Each row of the table is one of 8 crystals of space group F-43m that contain thallium. The lattice parameter a and density of states near the Fermi level are given for each. The calculations used PBE and were run in SIESTA.

```
crystal  a (Å)  DOS within 0.2 eV of the Fermi level (states/eV per atom)
K2InTl    8.20                                                       0.26
Mg2InTl   7.47                                                       0.40
TlO4F     7.42                                                       2.33
Mg2TlCd   7.33                                                       0.49
Mg2GaTl   7.25                                                       0.39
Mg2AlTl   7.20                                                       0.41
Mg2ZnTl   7.08                                                       0.45
Li2TlAu   6.64                                                       0.31
```

In this table, knowing the lattice parameter a of a crystal tells you little about its density of states near the Fermi level. The two are not clearly linked. Here is a simple series: Mg2AlTl 7.20 Å, Mg2GaTl 7.25 Å, Mg2InTl 7.47 Å. Going down the group, the lattice parameter a increases every time.